Computed values for point defects in crystals that contain gallium: change in volume per atom, distance to the site's neighbours and substitution energy

Here we have 12 point defects in crystals that contain gallium. For each one the table gives the change in volume per atom, distance to the site's neighbours and substitution energy. These are calculated values, from PBE runs in Quantum ESPRESSO.

```json
[
  {"crystal": "AlGaO3", "crystal structure": "R-3", "defect": "Pb-doped, cell of 40 atoms", "change in volume (%)": 4.67, "mean distance to neighbours (Å)": 2.27, "substitution energy (eV)": 7.68},
  {"crystal": "Sc2GaInN4", "crystal structure": "I4/mmm", "defect": "Cd-doped, cell of 32 atoms", "change in volume (%)": 2.29, "mean distance to neighbours (Å)": 2.39, "substitution energy (eV)": 1.73},
  {"crystal": "Al2GaInO6", "crystal structure": "R3", "defect": "Ge-doped, cell of 40 atoms", "change in volume (%)": 1.99, "mean distance to neighbours (Å)": 1.97, "substitution energy (eV)": 5.23},
  {"crystal": "GaInP2", "crystal structure": "P3m1", "defect": "Pb-doped, cell of 36 atoms", "change in volume (%)": 1.55, "mean distance to neighbours (Å)": 2.67, "substitution energy (eV)": 1.46},
  {"crystal": "GaIn2As2P", "crystal structure": "P3m1", "defect": "Ge-doped, cell of 24 atoms", "change in volume (%)": 1.04, "mean distance to neighbours (Å)": 2.55, "substitution energy (eV)": 1.00},
  {"crystal": "GaP", "crystal structure": "zinc blende", "defect": "As-doped, cell of 32 atoms", "change in volume (%)": 0.79, "mean distance to neighbours (Å)": 2.46, "substitution energy (eV)": 0.21},
  {"crystal": "GaN", "crystal structure": "wurtzite", "defect": "C-doped, cell of 36 atoms", "change in volume (%)": 0.65, "mean distance to neighbours (Å)": 1.98, "substitution energy (eV)": 3.37},
  {"crystal": "GaAgSe2", "crystal structure": "I-42d", "defect": "Mn-doped, cell of 32 atoms", "change in volume (%)": 0.36, "mean distance to neighbours (Å)": 2.56, "substitution energy (eV)": 0.46},
  {"crystal": "AlGaIn2O6", "crystal structure": "R3", "defect": "Si-doped, cell of 40 atoms", "change in volume (%)": -0.52, "mean distance to neighbours (Å)": 1.86, "substitution energy (eV)": 2.05},
  {"crystal": "AlGaPN", "crystal structure": "R3m", "defect": "Zn-doped, cell of 28 atoms", "change in volume (%)": -0.85, "mean distance to neighbours (Å)": 2.00, "substitution energy (eV)": 1.52},
  {"crystal": "GaIn3Br3", "crystal structure": "Pm-3m", "defect": "Ge-doped, cell of 28 atoms", "change in volume (%)": -1.14, "mean distance to neighbours (Å)": 2.97, "substitution energy (eV)": -0.06},
  {"crystal": "Sr2GaIn2Pb", "crystal structure": "P3m1", "defect": "Au-doped, cell of 24 atoms", "change in volume (%)": -3.65, "mean distance to neighbours (Å)": 2.90, "substitution energy (eV)": -1.00}
]
```

Now compare substitution energy and distance to the site's neighbours. Crystals with a higher substitution energy mostly have a smaller distance to the site's neighbours. This is a tendency, not a strict rule. Not every pair follows the trend. For Pb-doped AlGaO3 the substitution energy is 7.68 eV and the distance to the site's neighbours is 2.27 Å. For Si-doped AlGaIn2O6 they are 2.05 eV and 1.86 Å. So Pb-doped AlGaO3 has the higher substitution energy, but its distance to the site's neighbours is larger. We see the same kind of exception for Pb-doped GaInP2 and As-doped GaP. The substitution energy is higher for Pb-doped GaInP2 (1.46 eV) than for As-doped GaP (0.21 eV). The distance to the site's neighbours does not follow. It is larger for Pb-doped GaInP2 (2.67 Å) than for As-doped GaP (2.46 Å).